Computed lattice parameter b and density for crystals of space group P2_1/m that contain silicon

All values below are calculated results, not measurements: lattice parameter b and density of 12 crystals of space group P2_1/m that contain silicon, obtained with LDA using VASP.

```
crystal     b (Å)  density (g/cm³)
Si2GeN4    2.9502            4.021
Ge2SiN4    3.0051            4.730
HfTiSi2    3.6600            7.631
Si7Sn      3.8608            3.089
Ni4SiGe3   3.3706            7.992
TiVCo2Si2  3.5826            6.351
Si5Sn      3.9500            3.280
Co3NiSi2   3.6583            7.982
HfTi3Si4   3.6304            6.093
TiMoSi2    3.9576            5.947
SiGeSnN4   3.1011            5.108
TiTaSi4    3.5567            6.704
```

Of all entries, TiMoSi2 has the largest lattice parameter b, at 3.9576 Å. Si2GeN4 has the smallest, at 2.9502 Å. Sorted by lattice parameter b, the density values are scattered without a clear pattern. 3 of the crystals contain nitrogen. Their mean lattice parameter b is 3.0188 Å, compared with 3.6919 Å for the rest.